Listed here are 10 crystals of space group P-3m1 with their onset of strong absorption, maximum zone-centre phonon frequency without LO shift, mean nearest-neighbour distance and minimum optical phonon frequency, as calculated with PBEsol in VASP 6.6.1.

```
crystal,onset of absorption above 10 per μm (eV),"max. phonon at Γ, no LO shift (cm⁻¹)",mean nearest-neighbour distance (Å),min. optical phonon at Γ (cm⁻¹)
Mg4ZnSnO6,1.1,631,2.147,-62.9
Y2Se3,2.1,206,2.822,76.3
CaAg2S2,2.7,259,2.634,78.6
BaHfSb2O8,3.5,926,1.971,-72.2
Mg4ZnCdO6,3.7,642,2.131,73.1
LaScAl2O6,4.2,841,1.932,107.2
BaHfN2O8,4.4,1093,1.540,-157.3
LaYAl2O6,4.7,874,1.944,100.9
BaHfAs2O8,4.9,987,1.821,-55.9
BaHfP2O8,5.4,1177,1.691,-49.7
```

Where one crystal has a larger mean nearest-neighbour distance than another, its onset of strong absorption is usually lower. BaHfAs2O8 has a larger mean nearest-neighbour distance than BaHfN2O8 (1.821 Å against 1.540 Å), yet its onset of strong absorption is higher: 4.9 eV against 4.4 eV. The 4 crystals that contain barium have a mean onset of strong absorption of 4.6 eV. The others average 3.1 eV.

A negative entry in the phonon table is not a true negative frequency but an imaginary one, and it tells me that the structure cannot be stable in this form.